This section records the density and band gap calculated for 10 crystals of four elements. All values came from revPBE calculations carried out in GPAW.

```
crystal     structure  density (g/cm³)  band gap (eV)
BaAlSiH          P3m1             3.69           0.74
Si2Ge2SnC        P3m1             4.50           0.00
AlInSbAs          R3m             4.64           0.00
ZnCdSeS          Pmm2             4.74           0.94
ZnIn4HgS8       F-43m             4.93           0.69
ZnCdTeSe         Pmm2             5.27           0.53
AlGa3Bi2P2       Amm2             5.46           0.00
AlGa2InO6          R3             5.87           2.30
LiMgPtSn        F-43m             8.20           0.00
Hf6AlSiC4       P-6m2            10.64           0.00
```

Knowing the band gap of a crystal in this table gave little indication of its density.